## Distance to the site's neighbours and change in volume per atom of point defects in crystals that contain zinc

In the table, 10 point defects in crystals that contain zinc are given with their distance to the site's neighbours and change in volume per atom, which were obtained from r2SCAN+rVV10 calculations in VASP.

| crystal | crystal structure | defect | mean distance to neighbours (Å) | change in volume (%) |
|---|---|---|---|---|
| MgZnO2 | Cm | 25% La, −2% biaxial strain in the (10-10) plane | 2.25 | 8.7 |
| Zn4Ni3Cu | I4/mmm | 16.7% Ag, +1.6% biaxial strain in the (001) plane | 2.64 | 3.5 |
| ZnSiN2 | Pna2_1 | 25% Ga | 1.92 | 3.3 |
| ZnPbS2 | R3m | Br-doped, cell of 28 atoms | 2.70 | 2.0 |
| LaZn2 | cubic Laves | 25% Al | 2.80 | 1.3 |
| MgZnSe2 | P3m1 | 25% Ga | 2.56 | 0.6 |
| Zn5SeS4 | R3m | 20% Li | 2.52 | 0.3 |
| Ti4ZnPbN2 | P-6m2 | 25% O | 2.11 | 0.1 |
| Mg2ZnCd3Te6 | C222 | 16.7% Sb | 2.74 | -0.4 |
| ZnHg3Te4 | P-4m2 | 8.33% Cu | 2.56 | -2.6 |

Among the listed crystals, the distance to the site's neighbours is largest for LaZn2 with 25% Al, at 2.80 Å, and smallest for ZnSiN2 with 25% Ga, at 1.92 Å. The change in volume per atom cannot be told from the distance to the site's neighbours here, since no clear relation between the two is found.